Bulk modulus, density and shear modulus for a set of crystals that contain tin

For this exercise I calculated the bulk modulus, density and shear modulus of 20 crystals that contain tin with SevenNet-0, running SevenNet 0.13.0, and collected the results in the table below. I did not calculate the mean atomic mass. It comes directly from the chemical formula.

| crystal | bulk modulus (GPa) | density (g/cm³) | shear modulus (GPa) | mean atomic mass (u) |
|---|---|---|---|---|
| Ti2NbSnO8 (Imm2) | 185 | 5.18 | 78 | 36.3 |
| Ti2MnSnO6 (R3) | 120 | 4.98 | 41 | 36.5 |
| Si3SnC2 (P3m1) | 71 | 4.03 | 33 | 37.8 |
| HfSi2SnO8 (I-4) | 211 | 6.68 | 86 | 40.1 |
| NbVSn2O8 (Immm) | 173 | 5.82 | 61 | 42.4 |
| Si5Ge3SnC3 (Cm) | 99 | 4.50 | 36 | 42.8 |
| CaSnSO2 (P4/mmm) | 107 | 4.44 | 58 | 44.6 |
| KLaZrSnO6 (I4/mmm) | 152 | 5.66 | 77 | 48.4 |
| In2GeSnO7 (Cm) | 98 | 5.60 | 39 | 48.5 |
| Si7Ge3Sn2 (P3m1) | 64 | 3.87 | 27 | 54.3 |
| Ti3SnPb2O9 (P-3m1) | 171 | 7.29 | 82 | 54.7 |
| Ba4Zr2SnPbO12 (I4/mmm) | 132 | 6.71 | 77 | 62.5 |
| Sr5CaGeSnO2 (Amm2) | 44 | 4.43 | 22 | 70.2 |
| SrCaCo8Sn4 (I422) | 82 | 7.50 | 20 | 76.7 |
| Cu5PdSn2 (Pm) | 119 | 9.27 | 20 | 82.7 |
| MnCoSn2 (Imm2) | 97 | 8.02 | 36 | 87.8 |
| EuSnAsN (P3m1) | 52 | 6.39 | 5 | 89.9 |
| MgSn3 (Cmmm) | 41 | 6.03 | 3 | 95.1 |
| CuAgHgSnSe4 (Aem2) | 44 | 6.08 | 8 | 100.8 |
| Ba4MgCdSn2 (R-3m) | 20 | 4.91 | 7 | 115.4 |

A higher shear modulus tends to come with a higher bulk modulus here, although the pattern is not strict. Among the exceptions I count MnCoSn2 and Cu5PdSn2. Here the crystal with the higher shear modulus, MnCoSn2 (36 GPa against 20 GPa), has the lower bulk modulus (97 GPa against 119 GPa).

Si7Ge3Sn2 and SrCaCo8Sn4 likewise go against the trend. I get 27 GPa and 20 GPa for the shear modulus of Si7Ge3Sn2 and SrCaCo8Sn4, so Si7Ge3Sn2 has the higher shear modulus. Its bulk modulus, however, is lower: 64 GPa for Si7Ge3Sn2 and 82 GPa for SrCaCo8Sn4. The highest bulk modulus in the table belongs to HfSi2SnO8 (211 GPa), the lowest to Ba4MgCdSn2 (20 GPa). Whether all of these crystals can be made is not something these calculations show. Some of them exist only on paper.